## Values of elastic constant C13, elastic constant C11, shear modulus and bulk modulus for crystals that contain cadmium

Here you'll find 8 crystals that contain cadmium. For each, the elastic constant C13, elastic constant C11, shear modulus and bulk modulus were calculated with PET-MAD-S 1.6 in UPET.

| crystal | structure | C13 (GPa) | C11 (GPa) | shear modulus (GPa) | bulk modulus (GPa) |
|---|---|---|---|---|---|
| Zn5Cd3S8 | P3m1 | 44.87 | 98.85 | 23.86 | 67 |
| Cd2SeS | P3m1 | 39.46 | 76.16 | 15.19 | 54 |
| Cd5TeS4 | R3m | 39.34 | 80.61 | 15.30 | 55 |
| CaCd3Ge | P4/nmm | 36.43 | 67.21 | 15.39 | 49 |
| Cd3HgTe2S2 | P3m1 | 33.41 | 64.02 | 11.19 | 46 |
| MgZnCd2Te4 | P-4m2 | 33.23 | 63.78 | 15.26 | 39 |
| Mg2Cd2HgSe5 | R3m | 32.92 | 72.21 | 15.42 | 48 |
| ZnCdTe2 | P3m1 | 27.37 | 61.23 | 14.02 | 41 |

Among these, Zn5Cd3S8 has the highest elastic constant C13 (44.87 GPa) and ZnCdTe2 has the lowest elastic constant C13 (27.37 GPa). There is a general tendency here: the bulk modulus is mostly higher where the elastic constant C13 is higher. Cd2SeS and Cd5TeS4 go against the trend. With 39.46 GPa against 39.34 GPa, Cd2SeS has the higher elastic constant C13, yet its bulk modulus of 54 GPa is lower than the 55 GPa of Cd5TeS4. For the 4 crystals that contain sulfur, the mean elastic constant C13 comes to 39.27 GPa. The remaining crystals average 32.49 GPa.